Calculations with PBE in VASP supplied the volume per atom and density shown for the 6 crystals of space group Pnnm that contain arsenic in this table. The mean atomic mass in the table is not a calculated result but follows directly from the chemical formula.

| crystal | volume per atom (Å³) | density (g/cm³) | mean atomic mass (u) |
|---|---|---|---|
| KAs2 | 31.6 | 3.31 | 63.0 |
| Si2As | 19.3 | 3.75 | 43.7 |
| AsP2 | 19.7 | 3.84 | 45.6 |
| Sb2As | 28.1 | 6.27 | 106.1 |
| RuAs2 | 17.1 | 8.10 | 83.6 |
| Pt2As | 17.1 | 15.02 | 155.0 |

There is a broad tendency for the mean atomic mass to follow the density, so that a higher density mostly comes with a higher mean atomic mass. Among the crystals that break the pattern are Si2As and KAs2, where a higher density for Si2As (3.75 g/cm³ against 3.31 g/cm³) goes with a lower mean atomic mass (43.7 u against 63.0 u). The atoms of KAs2 are heavier than those of Si2As, yet KAs2 is less dense. The explanation is the volume per atom, which is 31.6 Å³ for KAs2 and only 19.3 Å³ for Si2As. At 15.02 g/cm³, the density of Pt2As is the highest listed, whereas that of KAs2, at 3.31 g/cm³, is the lowest.

Volumes from PBE tend to be a little larger than measured ones, which makes the densities slightly too low.